The table lists band gap, formation energy, mean nearest-neighbour distance and effective electron mass for 7 crystals of space group P-43m that contain sulfur, calculated with PBEsol in VASP 6.6.1.

```
crystal   band gap (eV)  formation energy (eV/atom)  mean nearest-neighbour distance (Å)  electron mass (mₑ)
Cd4S3O              0.3                     -0.6794                               2.3439                 0.1
Zn4Te3S             1.0                     -0.4615                               2.4707                 0.1
CaYCu3S4            1.3                     -0.8250                               2.4865                 0.3
K4SnS4              1.9                     -0.9609                               2.7563                 0.4
Rb4SnS4             2.0                     -0.9664                               2.8162                 0.4
Be3HgS4             2.3                     -0.7691                               2.1845                 0.2
Cs4SnS4             2.3                     -1.0184                               2.8881                 0.5
```

The mean nearest-neighbour distance ranges from 2.1845 Å for Be3HgS4 to 2.8881 Å for Cs4SnS4. The data show a tendency for effective electron mass to increase with mean nearest-neighbour distance: entries with a larger mean nearest-neighbour distance mostly have a larger effective electron mass. Compared with Be3HgS4, Zn4Te3S has a larger mean nearest-neighbour distance (2.4707 Å against 2.1845 Å) but a smaller effective electron mass (0.1 mₑ against 0.2 mₑ), contrary to the tendency. Similar mean nearest-neighbour distance does not imply similar effective electron mass: Zn4Te3S (2.4707 Å, 0.1 mₑ) and CaYCu3S4 (2.4865 Å, 0.3 mₑ) are an example.

PBEsol usually underestimates band gaps relative to measurement.